# Minimum direct gap, electron affinity and ionisation energy for films with (11-20) faces

Below are minimum direct gap, electron affinity and ionisation energy for 8 films with (11-20) faces. The values were computed with HSE06+D3(BJ)-ATM, using the unnamed plane-wave code. Before these calculations, all structures had been relaxed with PBE.

\begin{tabular}{lrrrrr}
\hline
crystal & crystal structure & film & minimum direct gap (eV) & electron affinity (eV) & ionisation energy (eV) \\
\hline
InGaZnO4(11-20) & R3m & 5.0 Å & 2.6 & 4.214 & 6.77 \\
Zn2SeS(11-20) & P3m1 & 5.9 Å & 3.4 & 3.240 & 6.64 \\
CdHgTeS(11-20) & R3m & 6.7 Å & 1.7 & 4.208 & 5.93 \\
Mg3ZnO4(11-20) & R-3m & 6.0 Å & 2.9 & 2.800 & 5.70 \\
GaIn3As4(11-20) & R3m & 6.5 Å & 1.3 & 4.280 & 5.31 \\
Al3In2Sb5(11-20) & R3m & 9.0 Å & 1.7 & 3.781 & 5.13 \\
GaInSb2(11-20) & R3m & 11.4 Å & 1.0 & 3.873 & 4.86 \\
LaY4N5(11-20) & R-3m & 3.5 Å & 1.4 & 1.521 & 2.96 \\
\hline
\end{tabular}

As a tendency, minimum direct gap is larger in crystals whose ionisation energy is higher. The tendency does not hold for InGaZnO4(11-20) and Zn2SeS(11-20). Although the ionisation energy of InGaZnO4(11-20) (6.77 eV) is higher than that of Zn2SeS(11-20) (6.64 eV), its minimum direct gap (2.6 eV) is smaller than that of Zn2SeS(11-20) (3.4 eV).